This page collects calculated density, mean nearest-neighbour distance and formation energy for 10 crystals of space group Pnma. The calculations were carried out in the unnamed plane-wave code at the LDA level. Unlike the other columns, the mean atomic mass follows directly from the formula.

<table>
<tr><th>crystal</th><th>density (g/cm³)</th><th>mean nearest-neighbour distance (Å)</th><th>formation energy (eV/atom)</th><th>mean atomic mass (u)</th></tr>
<tr><td>LiTiPO5</td><td>3.352</td><td>1.6364</td><td>-2.95</td><td>21</td></tr>
<tr><td>LiGePO5</td><td>4.123</td><td>1.6572</td><td>-2.38</td><td>24</td></tr>
<tr><td>LiMoPO5</td><td>4.128</td><td>1.6796</td><td>-2.38</td><td>27</td></tr>
<tr><td>BaCl2</td><td>4.284</td><td>3.0431</td><td>-2.82</td><td>69</td></tr>
<tr><td>MnO2</td><td>5.103</td><td>1.8621</td><td>-1.89</td><td>29</td></tr>
<tr><td>BaI2</td><td>5.617</td><td>3.4172</td><td>-2.20</td><td>130</td></tr>
<tr><td>CaCo2O4</td><td>5.955</td><td>1.9418</td><td>-1.98</td><td>32</td></tr>
<tr><td>Sm2S3</td><td>6.272</td><td>2.7509</td><td>-2.07</td><td>79</td></tr>
<tr><td>Sm2Te3</td><td>7.628</td><td>3.0986</td><td>-1.37</td><td>137</td></tr>
<tr><td>NiGe</td><td>8.560</td><td>2.2983</td><td>-0.39</td><td>66</td></tr>
</table>

Of all crystals in the table, LiTiPO5 has the lowest density (3.352 g/cm³) and NiGe the highest (8.560 g/cm³). In general, the formation energy is higher where the density is higher. Sm2S3 and MnO2 go against this. Although the density of Sm2S3 (6.272 g/cm³) is higher than that of MnO2 (5.103 g/cm³), a lower formation energy is obtained for Sm2S3: -2.07 eV/atom against -1.89 eV/atom. The mean density is 3.868 g/cm³ for the 3 crystals that contain phosphorus and 6.203 g/cm³ for all others.